For 8 crystals of space group Fm-3m, the following table gives the density, mean nearest-neighbour distance and formation energy. These values come from calculations with PBEsol, carried out in VASP. The column for mean atomic mass stands apart from the rest, because it is determined by the formula rather than obtained from the calculations.

| crystal | mean atomic mass (u) | density (g/cm³) | mean nearest-neighbour distance (Å) | formation energy (eV/atom) |
|---|---|---|---|---|
| La2TiZnO6 | 48.7 | 6.8 | 2.0913 | -2.9963 |
| Ca2ScReO6 | 40.7 | 5.5 | 2.1128 | -2.6537 |
| La6AlInN2 | 100.3 | 6.5 | 2.7319 | -0.8768 |
| Na3Bi | 69.5 | 4.2 | 3.2866 | -0.3746 |
| Ag3Sn | 110.6 | 10.0 | 2.8769 | -0.0080 |
| Ta3Fe | 149.7 | 15.9 | 2.7262 | -0.0006 |
| AgPb3 | 182.4 | 11.4 | 3.2579 | 0.1452 |
| Ag3W | 126.9 | 13.0 | 2.7635 | 0.8264 |

Ag3W stands out with a formation energy of 0.8264 eV/atom, the highest in the table, while the formation energy of La2TiZnO6, at -2.9963 eV/atom, is the lowest. The table suggests that the mean atomic mass follows the formation energy in the same direction, so that a higher formation energy generally goes along with a higher mean atomic mass. A counterexample is provided by Ca2ScReO6, whose formation energy of -2.6537 eV/atom is higher than the -2.9963 eV/atom of La2TiZnO6, while its mean atomic mass (40.7 u) is nevertheless lower than the 48.7 u of La2TiZnO6. A mean formation energy of 0.3212 eV/atom is found for the 3 crystals that contain silver, against -1.3804 eV/atom for all the rest.